# A table of outward shift of the neighbours and maximum shift of a host atom for titanium vacancies

The table lists the outward shift of the neighbours and maximum shift of a host atom of 10 titanium vacancies, calculated with PET-MAD-S 1.6 in UPET.

\begin{tabular}{lrrrr}
\hline
crystal & crystal structure & defect & mean outward shift of neighbours (Å) & max. shift of a host atom (Å) \\
\hline
ZrTi4N5 & C2/m & Ti vacancy (site 1 of 2), cell of 29 atoms & 0.079 & 0.110 \\
HfTi3N4 & R-3m & Ti vacancy (site 2 of 2), cell of 31 atoms & 0.076 & 0.099 \\
Ti2N & P4\_2/mnm & Ti vacancy, cell of 23 atoms & 0.067 & 0.105 \\
Ti2AlN & P6\_3/mmc & Ti vacancy, cell of 31 atoms & 0.055 & 0.073 \\
TiN & rock salt & Ti vacancy, cell of 31 atoms & 0.043 & 0.062 \\
Ti4Al2WC3 & R3m & Ti vacancy (site 1 of 4), cell of 39 atoms & 0.033 & 0.091 \\
TiRu & CsCl type & Ti vacancy, cell of 31 atoms & 0.030 & 0.100 \\
Ti3CN2 & I4/mmm & Ti vacancy (next to 4 C and 2 N), cell of 29 atoms & 0.026 & 0.069 \\
ZrTi3Si8 & Cm & Ti vacancy (site 1 of 2), cell of 23 atoms & -0.042 & 0.104 \\
HfTiSi4 & Amm2 & Ti vacancy, −2.4\% biaxial strain in the (010) plane, cell of 29 atoms & -0.097 & 0.176 \\
\hline
\end{tabular}

Across the table, the maximum shift of a host atom varies without evident dependence on the outward shift of the neighbours. Crystals that contain nitrogen, 6 in number, average 0.058 Å in outward shift of the neighbours, while the remainder average −0.019 Å. The smallest outward shift of the neighbours, −0.097 Å, belongs to the Ti vacancy in HfTiSi4, and the largest, 0.079 Å, to the Ti vacancy in ZrTi4N5.